**Crystals of space group R-3m that contain silicon: densities of states near the Fermi level**

Calculations with PBEsol in CP2K gave the densities of states near the Fermi level of the 13 crystals of space group R-3m that contain silicon in this table. A separate method, r2SCAN, was used to relax the structures first. The mean atomic mass follows directly from the formula and is not a calculated value.

| crystal | DOS within 0.2 eV of the Fermi level (states/eV per atom) | mean atomic mass (u) |
|---|---|---|
| TaMoSi2 | 0.89 | 83.27 |
| TaVSi2 | 0.77 | 72.02 |
| TaWSi2 | 0.73 | 105.24 |
| TaNbSi2 | 0.63 | 82.51 |
| W2SiC | 0.55 | 101.94 |
| TaNiSi4 | 0.44 | 58.66 |
| TiNiSi4 | 0.35 | 36.48 |
| NiPdSi4 | 0.34 | 46.24 |
| NiPtSi4 | 0.32 | 61.02 |
| CoRuSi4 | 0.29 | 45.39 |
| NiIrSi4 | 0.22 | 60.54 |
| CoNiSi4 | 0.18 | 38.33 |
| ScAlSiO | 0.13 | 29.01 |

As a tendency, the density of states near the Fermi level is higher where the mean atomic mass is higher. Compare NiIrSi4 and TiNiSi4: NiIrSi4 has the higher mean atomic mass (60.54 u, 36.48 u), but the lower density of states near the Fermi level (0.22 states/eV per atom, 0.35 states/eV per atom). Another exception follows from W2SiC and TaVSi2. Although W2SiC has a higher mean atomic mass (101.94 u, against 72.02 u for TaVSi2), its density of states near the Fermi level is lower: 0.55 states/eV per atom against 0.77 states/eV per atom.